### Reading a table of crystals of three elements: elastic constant C44, density and elastic constant C11

Consider the following 11 crystals of three elements. Their elastic constant C44, density and elastic constant C11 were calculated using UPET at the PET-OMat-S level, and the results are given in the table. We should add that the mean atomic mass comes from the formula of each crystal rather than from the calculations.

```
crystal,structure,C44 (GPa),density (g/cm³),mean atomic mass (u),C11 (GPa)
ScAlBi2,R3m,2.3,5.644,122.5,46.73
Ca3Te2Se,P-6m2,20.9,4.061,75.7,66.12
Ga3In4Sb7,R3m,17.6,5.341,108.6,67.43
Sc2SeS,R-3m,64.1,4.341,50.2,137.53
Ti6GaSn,P-6m2,46.0,5.716,59.5,142.24
NiCu3Pt,P3m1,31.3,10.751,88.9,180.09
Ge2Sn3C9,R3m,14.5,5.952,43.5,243.29
Ta3P2C,R32,127.2,11.681,102.8,326.20
Ta2Si3C5,R3m,61.4,7.014,50.6,369.17
TiTaN,P3m1,85.5,10.372,80.9,404.77
Ta2W3N5,P-6m2,104.6,15.381,98.3,591.25
```

No crystal in the table exceeds the elastic constant C11 of Ta2W3N5, which is 591.25 GPa, and none falls below that of ScAlBi2, which is 46.73 GPa. The elastic constant C11 and the density broadly rise together: the crystals with a higher elastic constant C11 are, for the most part, those with a higher density. Compare Sc2SeS with ScAlBi2: Sc2SeS has the higher elastic constant C11, 137.53 GPa as against 46.73 GPa, and yet its density (4.341 g/cm³) is lower than that of ScAlBi2 (5.644 g/cm³). Likewise, Ta2Si3C5 has a higher elastic constant C11 than NiCu3Pt (369.17 GPa and 180.09 GPa respectively), while its density is lower (7.014 g/cm³ and 10.751 g/cm³). Averaged over the 4 crystals that contain tantalum, the elastic constant C11 comes to 422.85 GPa, compared with 126.20 GPa for the rest.